The following values of net spin moment per atom, density and volume per atom were obtained by calculation for 11 crystals that contain tellurium. All calculations used PBE+D3(BJ) as implemented in VASP 6.6.1.

```
crystal             net moment per atom (μB)  density (g/cm³)  volume per atom (Å³)
VMoTe2S2 (P3m1)                         0.12             6.42                20.100
Mo2PTe2 (R-3m)                          0.12             7.59                20.927
V2W2TeSe7 (P3m1)                        0.14             7.93                20.067
VSbTe4 (P6_3/mmc)                       0.19             7.00                27.004
TiVTe4 (P2/m)                           0.21             6.91                24.393
VPt2Te6 (C2/m)                          0.22             9.04                24.617
Fe4Te3S (P4mm)                          0.56             6.83                19.394
MnBi2Te2Se2 (R-3m)                      0.71             7.52                27.962
MnBi2Te4 (R-3m)                         0.71             7.65                30.504
Fe4Te3S (I4mm)                          0.91             6.87                19.291
Fe2TeSe (P4/nmm)                        0.93             7.01                18.837
```

In this table the net spin moment per atom and the volume per atom show no clear relation. A mean net spin moment per atom of 0.80 μB is found for the 3 crystals that contain iron, and one of 0.30 μB for the others.